# Calculated Young's modulus, elastic constant C44 and transverse speed of sound of crystals of two elements

For 18 crystals of two elements I computed the Young's modulus, elastic constant C44 and transverse speed of sound with MACE-MPA-0 in MACE. The table gives the results.

```json
[
  {"crystal": "BN", "structure": "wurtzite", "Young's modulus (GPa)": 751.1, "C44 (GPa)": 258.0, "transverse speed of sound (km/s)": 9.5},
  {"crystal": "Ni2Ir7", "structure": "P-31m", "Young's modulus (GPa)": 447.9, "C44 (GPa)": 149.0, "transverse speed of sound (km/s)": 3.0},
  {"crystal": "GeO2", "structure": "rutile", "Young's modulus (GPa)": 320.9, "C44 (GPa)": 138.6, "transverse speed of sound (km/s)": 4.7},
  {"crystal": "Ni4Re", "structure": "I4/m", "Young's modulus (GPa)": 319.4, "C44 (GPa)": 157.2, "transverse speed of sound (km/s)": 3.2},
  {"crystal": "AlIr", "structure": "CsCl type", "Young's modulus (GPa)": 289.3, "C44 (GPa)": 133.9, "transverse speed of sound (km/s)": 2.9},
  {"crystal": "TaW", "structure": "CsCl type", "Young's modulus (GPa)": 255.9, "C44 (GPa)": 75.5, "transverse speed of sound (km/s)": 2.3},
  {"crystal": "Ge3N4", "structure": "I-43d", "Young's modulus (GPa)": 231.7, "C44 (GPa)": 126.0, "transverse speed of sound (km/s)": 4.0},
  {"crystal": "Fe7W", "structure": "Im-3m", "Young's modulus (GPa)": 228.4, "C44 (GPa)": 122.7, "transverse speed of sound (km/s)": 3.0},
  {"crystal": "Ni7Au", "structure": "Fm-3m", "Young's modulus (GPa)": 220.7, "C44 (GPa)": 120.6, "transverse speed of sound (km/s)": 2.8},
  {"crystal": "TaFe2", "structure": "cubic Laves", "Young's modulus (GPa)": 167.0, "C44 (GPa)": 72.3, "transverse speed of sound (km/s)": 2.2},
  {"crystal": "CoCu", "structure": "WC type", "Young's modulus (GPa)": 158.4, "C44 (GPa)": 47.0, "transverse speed of sound (km/s)": 2.6},
  {"crystal": "MnFe5", "structure": "P-3m1", "Young's modulus (GPa)": 143.7, "C44 (GPa)": 54.6, "transverse speed of sound (km/s)": 2.7},
  {"crystal": "Ta3Te4", "structure": "P6_3/m", "Young's modulus (GPa)": 85.0, "C44 (GPa)": 51.7, "transverse speed of sound (km/s)": 1.9},
  {"crystal": "LaSn3", "structure": "Cu3Au type", "Young's modulus (GPa)": 59.3, "C44 (GPa)": 30.3, "transverse speed of sound (km/s)": 1.7},
  {"crystal": "SnSe", "structure": "rock salt", "Young's modulus (GPa)": 52.5, "C44 (GPa)": 10.4, "transverse speed of sound (km/s)": 1.8},
  {"crystal": "HgTe", "structure": "zinc blende", "Young's modulus (GPa)": 38.7, "C44 (GPa)": 20.9, "transverse speed of sound (km/s)": 1.4},
  {"crystal": "NaPb", "structure": "P4/mmm", "Young's modulus (GPa)": 30.6, "C44 (GPa)": 14.2, "transverse speed of sound (km/s)": 1.3},
  {"crystal": "NaBi2", "structure": "cubic Laves", "Young's modulus (GPa)": 19.9, "C44 (GPa)": 10.2, "transverse speed of sound (km/s)": 1.0}
]
```

Crystals with a higher elastic constant C44 mostly have a higher Young's modulus as well. An exception to this tendency: Fe7W has an elastic constant C44 of 122.7 GPa, above the 75.5 GPa of TaW, but its Young's modulus (228.4 GPa) is lower than that of TaW (255.9 GPa). Of all entries, BN shows the highest Young's modulus, at 751.1 GPa, while the lowest Young's modulus belongs to NaBi2, at 19.9 GPa.